This memo collects calculated formation energy and volume per atom for 15 crystals of space group Immm. The calculations were run with PBEsol in GPAW 26.7.0. Unlike the other columns, the mean atomic mass comes from the formula alone, not from the calculations.

\begin{tabular}{lrrr}
\hline
crystal & mean atomic mass (u) & formation energy (eV/atom) & volume per atom (Å³) \\
\hline
Zn2HgSe3 & 95 & -0.2947 & 19.916 \\
Ti3V2N5 & 32 & -1.5895 & 9.012 \\
Ti2NbN3 & 38 & -1.6823 & 9.718 \\
Ti3TaO8 & 38 & -3.0199 & 10.771 \\
Rb2MoAsP & 75 & 0.0538 & 28.350 \\
SrMg2O3 & 31 & -2.7043 & 12.199 \\
NbPt2 & 161 & -0.7307 & 15.514 \\
MgAg2 & 80 & -0.1856 & 17.241 \\
HgPb2S3 & 119 & -0.3891 & 23.883 \\
AlFeF5 & 25 & -2.7577 & 11.893 \\
Co2RuSi6 & 43 & -0.4716 & 13.331 \\
ZnPb2S3 & 96 & -0.4941 & 22.267 \\
CdPb2S3 & 104 & -0.5367 & 23.597 \\
Hf2TiV2N5 & 58 & -1.5327 & 9.989 \\
Li8S & 10 & -0.3371 & 20.541 \\
\hline
\end{tabular}

The volume per atom and the formation energy mostly move in the same direction. A crystal with a larger volume per atom usually also has a higher formation energy. Comparing CdPb2S3 with MgAg2 shows an exception. The volume per atom of CdPb2S3 is larger (23.597 Å³ against 17.241 Å³), while its formation energy is lower (-0.5367 eV/atom against -0.1856 eV/atom). The series ZnPb2S3 22.267 Å³, CdPb2S3 23.597 Å³, HgPb2S3 23.883 Å³ differs only in one element, taken further down the same group each time. Along it, the volume per atom increases steadily. Of the crystals in the table, Rb2MoAsP has the largest volume per atom, at 28.350 Å³, and Ti3V2N5 has the smallest, at 9.012 Å³.